## Computed surface energy and mean nearest-neighbour distance for films that contain carbon

The table we put together listed the surface energy and mean nearest-neighbour distance of 14 films that contain carbon, all calculated with PBE in GPAW.

| crystal | crystal structure | film | surface energy (J/m²) | mean nearest-neighbour distance (Å) |
|---|---|---|---|---|
| KCO2(010) | Pbam | 5.5 Å | 1.349 | 1.611 |
| Si5SnC6(10-10) | P31m | 4.8 Å | 2.539 | 1.833 |
| TiSiC2(11-20) | P6_3mc | 4.8 Å | 1.948 | 1.876 |
| HfTi2Si3C6(010) | Cm | 4.8 Å | 1.976 | 1.900 |
| Si3GeC2(110) | C222_1 | 4.6 Å | 1.124 | 1.921 |
| TiVC2(10-10) | R-3m | 4.3 Å | 3.785 | 1.966 |
| NbC(110) | zinc blende | 8.6 Å | 1.948 | 2.041 |
| WMoC(11-20) | R3m | 7.5 Å | 3.249 | 2.061 |
| Ti3Ta2NbC6(100) | C2/m | 4.7 Å | 3.617 | 2.147 |
| V2AlC(10-10) | P6_3/mmc | 7.6 Å | 3.017 | 2.163 |
| TiTa2C3(001) | Immm | 4.7 Å | 3.855 | 2.171 |
| ZrTiC2(110) | P4/mmm | 9.1 Å | 1.480 | 2.192 |
| Ge4SnC(11-20) | P3m1 | 3.9 Å | 0.300 | 2.245 |
| Ba2ScAsC(11-20) | P-6m2 | 4.2 Å | 0.326 | 2.664 |

Put side by side, surface energy and mean nearest-neighbour distance showed no clear relation for these crystals. Of all the crystals, TiTa2C3(001) had the highest surface energy, 3.855 J/m², and Ge4SnC(11-20) had the lowest surface energy, 0.300 J/m².